# Data set on crystals that contain iron: transverse speed of sound, Poisson's ratio, longitudinal speed of sound and mean nearest-neighbour distance

Listed below are 13 crystals that contain iron and their transverse speed of sound, Poisson's ratio, longitudinal speed of sound and mean nearest-neighbour distance, each computed in SevenNet with SevenNet-0.

\begin{tabular}{lrrrrr}
\hline
crystal & structure & transverse speed of sound (km/s) & Poisson's ratio & longitudinal speed of sound (km/s) & mean nearest-neighbour distance (Å) \\
\hline
MnFeB2 & Amm2 & 3.623 & 0.33 & 7.19 & 1.976 \\
FeCoB2 & Amm2 & 3.591 & 0.35 & 7.45 & 1.961 \\
BeFeCoSi & F-43m & 3.048 & 0.37 & 6.67 & 2.329 \\
LiHfFeO4 & I-4m2 & 3.002 & 0.32 & 5.78 & 2.060 \\
Fe2SiGe & P2\_1 & 2.558 & 0.34 & 5.21 & 2.332 \\
Ti2GaFeCo2 & Cmcm & 2.476 & 0.37 & 5.49 & 2.467 \\
FeCoF4 & Cmmm & 2.354 & 0.39 & 5.49 & 2.047 \\
Fe2RuBiO6 & R3 & 2.308 & 0.35 & 4.82 & 2.058 \\
HfNbFe4 & F-43m & 2.273 & 0.35 & 4.69 & 2.587 \\
La3Fe4Ir4B6 & Fmm2 & 2.252 & 0.36 & 4.85 & 2.261 \\
GaFeCo2 & Cmmm & 2.217 & 0.39 & 5.15 & 2.465 \\
Fe2CoPd & P-6m2 & 2.001 & 0.41 & 5.16 & 2.594 \\
NaFeSn & P6\_3/mmc & 1.898 & 0.30 & 3.58 & 2.856 \\
\hline
\end{tabular}

A broad positive relation between transverse speed of sound and longitudinal speed of sound is observed: a higher transverse speed of sound mostly goes with a higher longitudinal speed of sound. A counterexample is Fe2RuBiO6, whose transverse speed of sound (2.308 km/s) is higher than that of Fe2CoPd (2.001 km/s) but whose longitudinal speed of sound (4.82 km/s) is lower than the value for Fe2CoPd (5.16 km/s). The longitudinal speeds of sound range from 3.58 km/s for NaFeSn to 7.45 km/s for FeCoB2. No statement on the synthesis of these crystals is implied by the calculations, and a number of them are hypothetical.